## Crystals with the half-Heusler structure: density and lattice parameter a

For 9 crystals with the half-Heusler structure we calculated the density and lattice parameter a with MACE-MPA-0, using MACE. The results are collected in the table below.

| crystal | density (g/cm³) | a (Å) |
|---|---|---|
| MnPtAs | 9.9 | 6.012 |
| MnPdSb | 7.8 | 6.228 |
| MnPtSb | 10.1 | 6.251 |
| MnNiSb | 7.5 | 5.922 |
| ZnAlPd | 6.3 | 5.949 |
| NaAlGe | 3.1 | 6.387 |
| GdNiSb | 8.5 | 6.414 |
| CdPtPb | 11.7 | 6.632 |
| TaPtSi | 12.7 | 5.958 |

We find no evident correlation between the density and the lattice parameter a across these crystals.